Calculated band gaps of crystals that contain zirconium

Calculations with G0W0@PBE in VASP give the band gaps listed below for 9 crystals that contain zirconium. The crystal structures had been relaxed with PBE before these calculations. The column of mean atomic mass requires no calculation, as it is determined by the formula.

\begin{tabular}{lrr}
\hline
crystal & mean atomic mass (u) & band gap (eV) \\
\hline
Li2ZrF6 (P-31m) & 24.3 & 10.872 \\
ZrMoH2O6 (R-3) & 28.5 & 2.348 \\
ZrO2 (I4\_1/amd) & 41.1 & 5.571 \\
Zr2HfTiO8 (P1) & 44.7 & 4.914 \\
SrZrO3 (cubic perovskite) & 45.4 & 4.894 \\
ZrHf2TiO8 (P2) & 52.0 & 4.751 \\
BaZr2PbO6 (P4/mmm) & 62.3 & 3.916 \\
Zr2HfNi3Sn3 (Imm2) & 99.2 & 0.812 \\
Zr2NiPtSn2 (R3m) & 112.3 & 0.966 \\
\hline
\end{tabular}

Of all crystals listed, Li2ZrF6 has the largest band gap (10.872 eV), while Zr2HfNi3Sn3 has the smallest (0.812 eV). The mean atomic mass broadly runs against the band gap: where the band gap is larger, the mean atomic mass is mostly lower. An exception is found in SrZrO3 and ZrMoH2O6: although the band gap of SrZrO3 is larger (4.894 eV against 2.348 eV), its mean atomic mass is higher than that of ZrMoH2O6 (45.4 u against 28.5 u).